Listed here are 6 crystals of three elements together with their heat capacity at 300 K, entropy at 298 K, basal-plane lattice thermal conductivity at 300 K and elastic constant C12. The calculations used PET-OMAD-S as implemented in UPET.

| crystal | structure | isobaric heat capacity at 300 K (J/(K·mol of atoms)) | entropy at 298 K (J/(K·mol of atoms)) | basal-plane lattice thermal conductivity at 300 K (W/(m K)) | C12 (GPa) |
|---|---|---|---|---|---|
| InCuSe2 | I-42d | 24.0 | 40.56 | 6 | 52.0 |
| KBiS2 | R-3m | 24.6 | 38.25 | 2 | 21.1 |
| In2AsP | P-4m2 | 23.3 | 35.62 | 38 | 26.6 |
| BaMg2As2 | P-3m1 | 23.9 | 35.02 | 5 | 29.0 |
| NaTlO2 | R-3m | 22.8 | 27.37 | 5 | 69.5 |
| ScInN2 | P-4m2 | 19.3 | 20.34 | 66 | 75.5 |

The highest elastic constant C12 in the table belongs to ScInN2, at 75.5 GPa, and the lowest to KBiS2, at 21.1 GPa. As a rule, the entries with a higher heat capacity at 300 K are those with a lower elastic constant C12. Compare InCuSe2 with In2AsP. InCuSe2 has the higher heat capacity at 300 K, 24.0 J/(K·mol of atoms) against 23.3 J/(K·mol of atoms), and still its elastic constant C12 of 52.0 GPa is higher than the 26.6 GPa of In2AsP. InCuSe2 and BaMg2As2 match closely in heat capacity at 300 K (24.0 J/(K·mol of atoms), 23.9 J/(K·mol of atoms)) and still differ clearly in elastic constant C12 (52.0 GPa, 29.0 GPa).